The table below lists the band gaps of 15 crystals that contain selenium, calculated with HSE06@PBE in GPAW 26.7.0. The structures were taken from an earlier relaxation with r2SCAN. The mean atomic mass requires no calculation, since it is determined by the formula alone.

| crystal | structure | mean atomic mass (u) | band gap (eV) |
|---|---|---|---|
| Cd3SeS2 | Imm2 | 80.05 | 1.688 |
| Cd4TeSe3 | P-43m | 101.77 | 1.219 |
| PbSe2O5 | P2_1/c | 55.64 | 4.483 |
| Rb2Pt3Se2S2 | Fmm2 | 108.69 | 2.113 |
| Zn5Te3Se2 | Cm | 86.76 | 1.926 |
| MgCd2Te2Se | P3m1 | 97.22 | 1.557 |
| Be3Cd3SeS5 | P3m1 | 50.29 | 2.605 |
| ZnCd3TeSe3 | Amm2 | 95.89 | 1.364 |
| ZnSnPbSe4 | I-4 | 101.02 | 1.154 |
| ZnIn2Se4 | Aem2 | 87.27 | 1.763 |
| SrSeS | Cmme | 66.22 | 1.853 |
| SnPb2Te2Se | P-3m1 | 144.55 | 0.600 |
| Na2SeO4 | Cmcm | 26.99 | 5.502 |
| Cd6Te3Se2S | Cm | 103.94 | 1.161 |
| Ag4TeSe | Pc | 106.34 | 0.213 |

The band gap and the mean atomic mass tend to move in opposite directions: where the band gap is larger, the mean atomic mass is mostly lower. The comparison of Rb2Pt3Se2S2 with ZnCd3TeSe3 departs from the trend: the band gap is 2.113 eV for Rb2Pt3Se2S2 and 1.364 eV for ZnCd3TeSe3, but the mean atomic mass is 108.69 u and 95.89 u, so Rb2Pt3Se2S2 has the higher value.